Calculated surface energy, work function, mean nearest-neighbour distance and density of states near the Fermi level for films with (110) faces

Each of the 9 films with (110) faces in this table has its surface energy, work function, mean nearest-neighbour distance and density of states near the Fermi level given, calculated with PBEsol in VASP 6.6.1.

| crystal | crystal structure | film | surface energy (J/m²) | work function (eV) | mean nearest-neighbour distance (Å) | DOS within 0.2 eV of the Fermi level (states/eV per atom) |
|---|---|---|---|---|---|---|
| LiMgSb(110) | half-Heusler | 20.1 Å | 0.41 | 2.8 | 2.7117 | 0.2 |
| HfSi(110) | NiAs type | 9.7 Å | 1.52 | 4.5 | 2.6487 | 0.3 |
| LiHg(110) | CsCl type | 11.5 Å | 0.64 | 3.8 | 2.8086 | 0.4 |
| CdAgSb(110) | half-Heusler | 6.9 Å | 0.64 | 4.6 | 2.7675 | 0.4 |
| MgAg(110) | CsCl type | 7.0 Å | 0.98 | 4.0 | 2.7977 | 0.5 |
| TiVCN(110) | P4/mmm | 6.2 Å | 1.59 | 3.6 | 2.0177 | 0.6 |
| Sn(110) | I4_1/amd | 6.2 Å | 0.74 | 4.2 | 2.9734 | 0.9 |
| Cs(110) | fcc | 13.4 Å | 0.08 | 2.0 | 5.3637 | 1.2 |
| Ti4CuAg(110) | P4/mmm | 8.2 Å | 2.12 | 4.0 | 2.6498 | 1.4 |

The surface energy ranges from 0.08 J/m² for Cs(110) up to 2.12 J/m² for Ti4CuAg(110). Crystals with a higher surface energy mostly have a smaller mean nearest-neighbour distance. Sn(110) and LiMgSb(110) go against this. Sn(110) has the higher surface energy, 0.74 J/m² to 0.41 J/m², while its mean nearest-neighbour distance of 2.9734 Å is larger than the 2.7117 Å of LiMgSb(110).